Computed surface energy and work function for a set of films with (001) faces

In this example, 7 films with (001) faces are compared. Their surface energy and work function were calculated with PBEsol, using VASP 6.6.1.

| crystal | crystal structure | film | surface energy (J/m²) | work function (eV) |
|---|---|---|---|---|
| NiPt2Te3(001) | C2/m | 7.6 Å | 0.64 | 4.7 |
| Cr3S4(001) | C2/m | 5.2 Å | 1.14 | 5.4 |
| NiH(001) | rock salt | 9.2 Å | 1.57 | 5.0 |
| NbPdSi(001) | Pnma | 11.1 Å | 2.51 | 4.3 |
| NiAuSn(001) | I4/mmm | 12.5 Å | 0.80 | 4.5 |
| HfTiSi4(001) | P2/c | 4.2 Å | 2.14 | 3.7 |
| Ti2CrN3(001) | Immm | 17.5 Å | 2.79 | 3.4 |

For Ti2CrN3(001), the surface energy is highest in the table, at 2.79 J/m². For NiPt2Te3(001), it is lowest, at 0.64 J/m². A larger work function mostly goes with a lower surface energy in this table, but not in every case. The trend does not hold everywhere. Compared with NiPt2Te3(001), Cr3S4(001) has a larger work function (5.4 eV against 4.7 eV), but its surface energy is higher (1.14 J/m² against 0.64 J/m²). The 3 crystals that contain nickel have a mean surface energy of 1.00 J/m². For the others, a mean of 2.15 J/m² is found.